## Mean nearest-neighbour distance and band gap for a set of films with (010) faces that contain phosphorus

For 8 films with (010) faces that contain phosphorus, the mean nearest-neighbour distance and band gap were calculated with PBEsol, using Quantum ESPRESSO. The values are given in the table below.

```
crystal	crystal structure	film	mean nearest-neighbour distance (Å)	band gap (eV)
Y2Sc2AlPN4(010)	Imm2	9.1 Å	2.17	0.0
Co2W2BP(010)	Pmn2_1	17.5 Å	2.22	0.0
Pd3P(010)	Pnma	3.7 Å	2.29	0.0
AlGaInP3(010)	Cm	5.9 Å	2.37	0.5
TaNbP2(010)	Pmm2	5.0 Å	2.44	0.0
GaIn2AsP2(010)	Imm2	6.1 Å	2.45	0.4
Nb2AsP(010)	Imm2	5.1 Å	2.50	0.0
Ta2AsP(010)	Imm2	6.8 Å	2.50	0.0
```

No clear relation between the band gap and the mean nearest-neighbour distance is seen in this table.